Crystals of four elements: calculated effective electron mass, density and effective hole mass

The following table summarises calculated effective electron mass, density and effective hole mass for 9 crystals of four elements, obtained with PBE in VASP. PBE usually gives volumes slightly larger than measured ones, and hence densities that are slightly too low.

```
crystal	structure	electron mass (mₑ)	density (g/cm³)	hole mass (mₑ)
Sr4H4Br3Cl	I4mm	0.57	4.002	0.8
ZrAg2WS6	R3	0.51	5.437	0.8
Sr2ZrSnO6	C2/m	0.49	5.713	2.2
K4Si7Sn5P12	Pm	0.44	3.024	3.0
YScAl2N4	Cm	0.38	4.537	0.5
Al3InAs2P2	P1	0.36	3.609	0.3
Na3Li4AgSe4	P-43m	0.22	3.253	0.6
Cs2GePbBr6	I4/m	0.20	4.389	0.2
Zn4TeSeS2	Pm	0.13	4.759	0.3
```

Here the density varies without any evident dependence on the effective electron mass. At 5.713 g/cm³, the density of Sr2ZrSnO6 is highest among these crystals, and at 3.024 g/cm³, that of K4Si7Sn5P12 is lowest.